## Computed defect formation energy, density of states near the Fermi level and maximum shift of a host atom of selected point defects in crystals that contain antimony

The table below lists the defect formation energy, density of states near the Fermi level and maximum shift of a host atom of 16 point defects in crystals that contain antimony, calculated with PBEsol in the unnamed code.

<table>
<tr><th>crystal</th><th>crystal structure</th><th>defect</th><th>defect formation energy (eV)</th><th>DOS within 0.4 eV of the Fermi level (states/eV per atom)</th><th>max. shift of a host atom (Å)</th></tr>
<tr><td>Ti5AlSb2</td><td>I4/mcm</td><td>Ti-on-Al antisite, cell of 32 atoms</td><td>1.83</td><td>1.058</td><td>0.037</td></tr>
<tr><td>AuSn2Sb2</td><td>P-1</td><td>Au-on-Sb antisite, cell of 30 atoms</td><td>-0.05</td><td>0.405</td><td>0.291</td></tr>
<tr><td>Mn3Ni2PtSb3</td><td>P3m1</td><td>Sb vacancy (next to 6 Mn, 1 Ni and 3 Pt), cell of 35 atoms</td><td>3.51</td><td>0.370</td><td>0.068</td></tr>
<tr><td>La2CdNiSb4</td><td>P-4m2</td><td>Ni-on-Cd antisite, cell of 32 atoms</td><td>-0.22</td><td>0.559</td><td>0.286</td></tr>
<tr><td>ThSb2</td><td>Cmme</td><td>Th vacancy, +1.5% biaxial strain in the (110) plane, cell of 23 atoms</td><td>2.60</td><td>0.659</td><td>0.048</td></tr>
<tr><td>Zr2Sb</td><td>I4/mmm</td><td>Sb vacancy, cell of 29 atoms</td><td>2.28</td><td>0.756</td><td>0.105</td></tr>
<tr><td>Zr6ZnSb2</td><td>P-62m</td><td>Zr vacancy (11-fold site), cell of 26 atoms</td><td>3.22</td><td>0.904</td><td>0.170</td></tr>
<tr><td>GaIn4Sb5</td><td>R3m</td><td>Sb interstitial, cell of 31 atoms</td><td>1.77</td><td>0.109</td><td>1.556</td></tr>
<tr><td>Ta2AgSb3</td><td>P-4m2</td><td>Sb vacancy (8-fold site), cell of 23 atoms</td><td>2.99</td><td>0.654</td><td>0.358</td></tr>
<tr><td>MnCoSb6</td><td>C2/m</td><td>Co-on-Mn antisite, cell of 32 atoms</td><td>-0.95</td><td>0.400</td><td>0.054</td></tr>
<tr><td>GaBSb2</td><td>R3m</td><td>Sb vacancy (next to 1 B and 3 Ga), cell of 27 atoms</td><td>0.97</td><td>0.183</td><td>0.705</td></tr>
<tr><td>GeSnSb4Te8</td><td>P-1</td><td>Sb vacancy (site 1 of 2), cell of 27 atoms</td><td>0.60</td><td>0.462</td><td>0.280</td></tr>
<tr><td>SnSb2Te2S2</td><td>R-3m</td><td>Sn-on-Te antisite, cell of 28 atoms</td><td>-0.58</td><td>0.338</td><td>0.376</td></tr>
<tr><td>InAu3BiSb</td><td>P2_1/m</td><td>Bi vacancy, cell of 23 atoms</td><td>0.53</td><td>0.410</td><td>0.367</td></tr>
<tr><td>SrZn2Sb2</td><td>P-3m1</td><td>Sb vacancy, cell of 29 atoms</td><td>2.24</td><td>0.140</td><td>1.075</td></tr>
<tr><td>SrCu2Sb2</td><td>P4/nmm</td><td>Cu vacancy (5-fold site), cell of 29 atoms</td><td>0.24</td><td>0.324</td><td>0.245</td></tr>
</table>

Of the crystals in the table, the Sb interstitial in GaIn4Sb5 has the largest maximum shift of a host atom (1.556 Å) and the Ti-on-Al antisite in Ti5AlSb2 the smallest maximum shift of a host atom (0.037 Å). If the crystals are compared in pairs, the one with the larger maximum shift of a host atom usually has the lower density of states near the Fermi level. The Sb vacancy in Ta2AgSb3 and the Sb vacancy in Mn3Ni2PtSb3 go against this tendency. The maximum shift of a host atom is larger for the Sb vacancy in Ta2AgSb3 (0.358 Å) than for the Sb vacancy in Mn3Ni2PtSb3 (0.068 Å), whereas the density of states near the Fermi level of the Sb vacancy in Ta2AgSb3, 0.654 states/eV per atom, is higher than that of the Sb vacancy in Mn3Ni2PtSb3, 0.370 states/eV per atom. The defect energies are for neutral defects, with atoms exchanged with the pure elements.